### Table of effective electron mass and band gap for crystals that contain magnesium

I calculated the effective electron mass and band gap of 8 crystals that contain magnesium with TPSS, using VASP 6.6.1, and put the results in the table below. The crystal structures come from a prior PBE relaxation. The average atomic mass is fixed by the formula, so it doesn't depend on the calculations.

| crystal | structure | electron mass (mₑ) | band gap (eV) | mean atomic mass (u) |
|---|---|---|---|---|
| MgMnSe2 | P-4m2 | 1.081 | 2.273 | 59.3 |
| MgZnW2O8 | P2 | 1.708 | 3.034 | 48.8 |
| MgCdW2O8 | P2 | 2.391 | 3.067 | 52.7 |
| MgScGaO4 | R3m | 0.402 | 3.213 | 29.0 |
| MgMnSeS | Pmm2 | 1.450 | 1.095 | 47.6 |
| MgGeO3 | C2/c | 0.336 | 2.461 | 29.0 |
| MgZr2O5 | Cmcm | 1.536 | 4.471 | 35.8 |
| MgGeN2 | Pna2_1 | 0.227 | 2.596 | 31.2 |

I get the largest effective electron mass for MgCdW2O8, 2.391 mₑ, and the smallest effective electron mass for MgGeN2, 0.227 mₑ. As a rough trend, the entries with a larger effective electron mass also have a higher mean atomic mass. I'd point to MgZnW2O8 and MgMnSe2 as one exception. The effective electron mass is 1.708 mₑ for MgZnW2O8 and 1.081 mₑ for MgMnSe2, while the mean atomic mass is 48.8 u for MgZnW2O8 and 59.3 u for MgMnSe2, so the mean atomic mass of MgZnW2O8 is lower despite its larger effective electron mass. Keep in mind that these calculations say nothing about whether every crystal here can be made. Some are only hypothetical.